For 12 crystals of two elements, the densities of states near the Fermi level are given in the following table. The values were obtained from calculations with LDA in SIESTA 5.4.2. The crystal structures used here had been relaxed beforehand with a different method, rev-vdW-DF2. The mean atomic mass is not calculated in the same way as the other columns. It is obtained from the formula alone.

| crystal | structure | DOS within 0.2 eV of the Fermi level (states/eV per atom) | mean atomic mass (u) |
|---|---|---|---|
| MnS2 | R-3m | 0.5 | 39.7 |
| CrTe2 | P-3m1 | 0.5 | 102.4 |
| TaSe2 | R3m | 0.6 | 113.0 |
| TiCl3 | R-3 | 0.7 | 38.6 |
| CrS2 | CdI2 type | 0.7 | 38.7 |
| NbSe2 | R3m | 0.7 | 83.6 |
| VSe2 | R3m | 0.8 | 69.6 |
| FeSe | wurtzite | 0.8 | 67.4 |
| VS2 | P6_3/mmc | 1.0 | 38.4 |
| FeSe | zinc blende | 1.1 | 67.4 |
| FeSe | NiAs type | 1.2 | 67.4 |
| FeI2 | CdI2 type | 1.3 | 103.2 |

If the mean atomic mass and the density of states near the Fermi level of the crystals are compared, no clear pattern is found. CrTe2 and FeI2 have nearly the same mean atomic mass, 102.4 u and 103.2 u, but clearly different values of density of states near the Fermi level: 0.5 states/eV per atom for CrTe2 and 1.3 states/eV per atom for FeI2.